We calculated the maximum atomic spin moment and band gap of 8 crystals of space group Cm with r2SCAN, using GPAW. The results are collected in the table.

```json
[
  {"crystal": "MnCdSe2", "max. spin moment of an atom (μB)": 4.286, "band gap (eV)": 1.4},
  {"crystal": "MnCdTe2", "max. spin moment of an atom (μB)": 4.275, "band gap (eV)": 1.7},
  {"crystal": "MnCdS2", "max. spin moment of an atom (μB)": 4.255, "band gap (eV)": 1.8},
  {"crystal": "Co3RhRu", "max. spin moment of an atom (μB)": 2.107, "band gap (eV)": 0.0},
  {"crystal": "Co2NiRhRu", "max. spin moment of an atom (μB)": 2.075, "band gap (eV)": 0.0},
  {"crystal": "Al4Co2Pt", "max. spin moment of an atom (μB)": 1.081, "band gap (eV)": 0.0},
  {"crystal": "Al4Co2Ni", "max. spin moment of an atom (μB)": 0.909, "band gap (eV)": 0.0},
  {"crystal": "AlNiCu3", "max. spin moment of an atom (μB)": 0.463, "band gap (eV)": 0.0}
]
```

- The maximum atomic spin moment ranges from 0.463 μB for AlNiCu3 to 4.286 μB for MnCdSe2.
- As a rule, the band gap is larger where the maximum atomic spin moment is larger, though the rule is not strict.
- The tendency does not hold for MnCdSe2 and MnCdS2. With 4.286 μB against 4.255 μB, MnCdSe2 has the larger maximum atomic spin moment, but with 1.4 eV against 1.8 eV, its band gap is smaller.